Calculated minimum direct gap and formation energy of crystals with the spinel structure

The table lists the calculated minimum direct gap and formation energy of 10 crystals with the spinel structure. All values were obtained with PBE in VASP.

```json
[
  {"crystal": "MgIn2Se4", "minimum direct gap (eV)": 0.74, "formation energy (eV/atom)": -0.71},
  {"crystal": "CaY2Se4", "minimum direct gap (eV)": 2.16, "formation energy (eV/atom)": -1.90},
  {"crystal": "HfZn2O4", "minimum direct gap (eV)": 2.51, "formation energy (eV/atom)": -2.17},
  {"crystal": "Al2CdSe4", "minimum direct gap (eV)": 1.29, "formation energy (eV/atom)": -0.77},
  {"crystal": "MgIn2O4", "minimum direct gap (eV)": 1.83, "formation energy (eV/atom)": -1.89},
  {"crystal": "CaRh2O4", "minimum direct gap (eV)": 1.37, "formation energy (eV/atom)": -1.41},
  {"crystal": "Al2CdS4", "minimum direct gap (eV)": 2.47, "formation energy (eV/atom)": -0.95},
  {"crystal": "MgSc2Se4", "minimum direct gap (eV)": 1.09, "formation energy (eV/atom)": -1.58},
  {"crystal": "Zn2GeO4", "minimum direct gap (eV)": 1.21, "formation energy (eV/atom)": -1.49},
  {"crystal": "Al2CdTe4", "minimum direct gap (eV)": 0.74, "formation energy (eV/atom)": -0.39}
]
```

The minimum direct gap decreases steadily in the series Al2CdS4 2.47 eV, Al2CdSe4 1.29 eV, Al2CdTe4 0.74 eV, where a single element is replaced by successively heavier members of its group. Where the formation energy is higher, the minimum direct gap is mostly smaller. This trend is not followed by Al2CdS4 and MgSc2Se4. For Al2CdS4, the formation energy is -0.95 eV/atom and the minimum direct gap is 2.47 eV, while for MgSc2Se4 they are -1.58 eV/atom and 1.09 eV. Thus the formation energy of Al2CdS4 is higher, but its minimum direct gap is larger.